This table covers 17 molybdenum-doped crystals. It shows the density of states near the Fermi level, distance to the site's neighbours and change in volume per atom of each. The values were computed with PBEsol, using the unnamed code.

<table>
<tr><th>crystal</th><th>crystal structure</th><th>defect</th><th>DOS within 0.4 eV of the Fermi level (states/eV per atom)</th><th>mean distance to neighbours (Å)</th><th>change in volume (%)</th></tr>
<tr><td>Sn</td><td>diamond</td><td>Mo-doped, cell of 32 atoms</td><td>0.19</td><td>2.682</td><td>-1.09</td></tr>
<tr><td>ZrB2</td><td>P6/mmm</td><td>Mo-doped, cell of 54 atoms</td><td>0.15</td><td>2.499</td><td>-0.94</td></tr>
<tr><td>TaAgS3</td><td>Cmcm</td><td>Mo-doped, cell of 30 atoms</td><td>0.15</td><td>2.515</td><td>-0.80</td></tr>
<tr><td>Zr3HfC4</td><td>Cmmm</td><td>Mo-doped, −2.4% biaxial strain in the (110) plane, cell of 32 atoms</td><td>0.22</td><td>2.240</td><td>-0.78</td></tr>
<tr><td>Nb2InC</td><td>P6_3/mmc</td><td>Mo-doped, cell of 32 atoms</td><td>0.45</td><td>2.138</td><td>-0.53</td></tr>
<tr><td>TaNb3C4</td><td>Pmm2</td><td>Mo-doped, cell of 32 atoms</td><td>0.23</td><td>2.228</td><td>-0.50</td></tr>
<tr><td>Cu3AsSe4</td><td>I-42m</td><td>Mo-doped, cell of 32 atoms</td><td>0.39</td><td>2.372</td><td>-0.36</td></tr>
<tr><td>TiTaSi4</td><td>F222</td><td>Mo-doped, cell of 36 atoms</td><td>0.32</td><td>2.831</td><td>-0.28</td></tr>
<tr><td>Ti2N</td><td>I4_1/amd</td><td>Mo-doped, cell of 30 atoms</td><td>0.50</td><td>2.089</td><td>-0.26</td></tr>
<tr><td>TiW2CN2</td><td>P-6m2</td><td>Mo-doped, cell of 24 atoms</td><td>0.25</td><td>2.162</td><td>-0.12</td></tr>
<tr><td>Rh3W</td><td>P6_3/mmc</td><td>Mo-doped, cell of 24 atoms</td><td>0.72</td><td>2.696</td><td>-0.08</td></tr>
<tr><td>TiAl6W</td><td>P4/mmm</td><td>Mo-doped, cell of 32 atoms</td><td>0.36</td><td>2.782</td><td>-0.01</td></tr>
<tr><td>TiReSi</td><td>P-62m</td><td>Mo-doped, cell of 27 atoms</td><td>0.35</td><td>2.475</td><td>0.46</td></tr>
<tr><td>VRh</td><td>P4/mmm</td><td>Mo-doped, cell of 32 atoms</td><td>1.05</td><td>2.666</td><td>0.56</td></tr>
<tr><td>VIr3</td><td>Cu3Au type</td><td>Mo-doped, cell of 32 atoms</td><td>0.69</td><td>2.698</td><td>0.57</td></tr>
<tr><td>Hf2V2SiGe</td><td>P4mm</td><td>Mo-doped, cell of 24 atoms</td><td>0.44</td><td>2.592</td><td>0.62</td></tr>
<tr><td>CrRh3</td><td>Cu3Au type</td><td>Mo-doped, cell of 32 atoms</td><td>0.98</td><td>2.665</td><td>0.85</td></tr>
</table>

Mo-doped VRh and Mo-doped VIr3 have nearly the same change in volume per atom, 0.56 % and 0.57 %. Their density of states near the Fermi level differs clearly, 1.05 states/eV per atom against 0.69 states/eV per atom. The density of states near the Fermi level mostly grows with the change in volume per atom. A few crystals may break this pattern. Mo-doped TiW2CN2 and Mo-doped Nb2InC go against this tendency. Mo-doped TiW2CN2 has the larger change in volume per atom, -0.12 % against -0.53 %. Yet its density of states near the Fermi level is lower, 0.25 states/eV per atom against 0.45 states/eV per atom. Split the table by whether the crystals contain rhodium. The 3 that do have a mean density of states near the Fermi level of 0.92 states/eV per atom. The rest have 0.34 states/eV per atom.